For 8 crystals of three elements, the formation energy and Fermi velocity were calculated in SIESTA 5.4.2 with AM05, and the table collects the results.

| crystal | structure | formation energy (eV/atom) | mean Fermi velocity (×10⁵ m/s) |
|---|---|---|---|
| AlWN2 | P3m1 | -0.7559 | 2.5 |
| Al2CuRh | Heusler | -0.6251 | 8.5 |
| Cd2AsCl | R-3m | -0.3375 | 6.0 |
| Cd2PCl | R-3m | -0.3374 | 5.4 |
| Cd2SbCl | R-3m | -0.2366 | 7.1 |
| LiCu2Ge | Heusler | -0.1571 | 10.9 |
| Ni2NCl | P3m1 | 0.0160 | 2.4 |
| TaGe2Pb | Pmm2 | 0.7166 | 3.4 |

TaGe2Pb had the highest formation energy, 0.7166 eV/atom, and AlWN2 the lowest, -0.7559 eV/atom. Across the table, the Fermi velocity gave no clear indication of the formation energy.